### Crystals of space group C2/m: mean nearest-neighbour distance and density

Below are 9 crystals of space group C2/m. Their mean nearest-neighbour distance and density come from calculations with PBE in Quantum ESPRESSO. The column with the mean atomic mass needs no calculation. The formula is enough to find it. Volumes from PBE are usually a bit larger than measured. This makes the densities slightly too low. We cannot tell from these calculations whether every crystal here can be made. Some are only on paper.

```
crystal    mean nearest-neighbour distance (Å)  mean atomic mass (u)  density (g/cm³)
Al2O3                                   1.8004                 20.39            3.526
TiO2                                    1.8625                 26.62            3.629
Li2CoRhO4                               1.9971                 29.96            5.575
Ba3Cd2Sb4                               3.1309                124.87            5.795
La4SeSO4                                2.5561                 73.07            5.922
Nb4CN3                                  2.2089                 53.21            8.165
Bi4AsBrO4                               2.4531                105.47            8.701
HfW2Si6                                 2.6389                 79.41            9.060
TaWSi4                                  2.6486                 79.52            9.313
```

The mean atomic mass and the mean nearest-neighbour distance tend to rise together. A crystal with a higher mean atomic mass usually has a larger mean nearest-neighbour distance too. The trend does not hold for Bi4AsBrO4 and HfW2Si6. Bi4AsBrO4 has a mean atomic mass of 105.47 u and HfW2Si6 one of 79.41 u. Still, the mean nearest-neighbour distance of Bi4AsBrO4 is smaller: 2.4531 Å against 2.6389 Å. In the table, the mean nearest-neighbour distance ranges from 1.8004 Å for Al2O3 to 3.1309 Å for Ba3Cd2Sb4. So Ba3Cd2Sb4 has the largest mean nearest-neighbour distance and Al2O3 the smallest mean nearest-neighbour distance.